Calculated change in volume per atom, distance to the site's neighbours and gap between filled and empty levels of tungsten-doped crystals that contain oxygen

For 7 tungsten-doped crystals that contain oxygen, the change in volume per atom, distance to the site's neighbours and gap between filled and empty levels were calculated with PBE using the unnamed code, and the results are collected below.

| crystal | crystal structure | defect | change in volume (%) | mean distance to neighbours (Å) | gap between filled and empty levels (eV) |
|---|---|---|---|---|---|
| HfO2 | P2_1/c | W-doped, cell of 24 atoms | -1.036 | 2.12 | 0.885 |
| K2TaNbO6 | P4/mmm | W-doped, cell of 40 atoms | -0.580 | 1.96 | 0.000 |
| TaNbO5 | Immm | W-doped, cell of 28 atoms | -0.529 | 1.91 | 0.000 |
| TaAlN2O | Cc | W-doped, cell of 30 atoms | -0.231 | 1.90 | 0.497 |
| TaNbAl2O8 | Pnc2 | W-doped, cell of 48 atoms | -0.201 | 1.98 | 0.000 |
| Ca2NbBiO6 | Amm2 | W-doped, cell of 40 atoms | -0.089 | 1.83 | 0.402 |
| Mn5O8 | C2/m | W-doped, cell of 26 atoms | 11.396 | 1.90 | 0.216 |

W-doped HfO2 sits at the bottom of the change in volume per atom range with -1.036 %, and W-doped Mn5O8 at the top with 11.396 %. A larger change in volume per atom mostly goes with a smaller distance to the site's neighbours, though not in every case. Exceptions exist. One is W-doped TaNbAl2O8, whose change in volume per atom of -0.201 % is larger than the -0.529 % of W-doped TaNbO5, while its distance to the site's neighbours of 1.98 Å is larger than the 1.91 Å of W-doped TaNbO5. Grouping the crystals by whether they contain tantalum gives a mean change in volume per atom of -0.385 % for the 4 that do and 3.424 % for the others.